Listed are 9 films with (11-20) faces. For each, electron affinity and ionisation energy were calculated with BLYP, using VASP. Before the property calculations, each structure was relaxed with PBE.

| crystal | crystal structure | film | electron affinity (eV) | ionisation energy (eV) |
|---|---|---|---|---|
| TiS(11-20) | WC type | 6.5 Å | 3.590 | 3.6 |
| GeSn(11-20) | R-3m | 8.8 Å, H-capped | 4.213 | 4.3 |
| SnPbTe2(11-20) | R-3m | 9.2 Å | 3.635 | 4.4 |
| CaCd2As2(11-20) | P-3m1 | 4.5 Å | 3.487 | 4.5 |
| CdPbTe2(11-20) | R-3m | 9.0 Å | 3.853 | 4.6 |
| Pb5SeS4(11-20) | R-3m | 4.3 Å | 2.908 | 4.6 |
| MgSnAs2(11-20) | R3m | 6.4 Å | 4.673 | 4.8 |
| CdTe(11-20) | wurtzite | 11.7 Å | 3.776 | 5.1 |
| MgZnO2(11-20) | P3m1 | 8.2 Å | 3.445 | 5.6 |

Electron affinity and ionisation energy show no clear relation in this table. For the 3 entries that contain tin, the mean electron affinity is 4.174 eV. It is 3.510 eV for all other entries. Of all entries, MgSnAs2(11-20) has the largest electron affinity, at 4.673 eV, and Pb5SeS4(11-20) the smallest, at 2.908 eV. Similar electron affinity does not imply similar ionisation energy: TiS(11-20) has 3.590 eV and 3.6 eV, SnPbTe2(11-20) has 3.635 eV and 4.4 eV.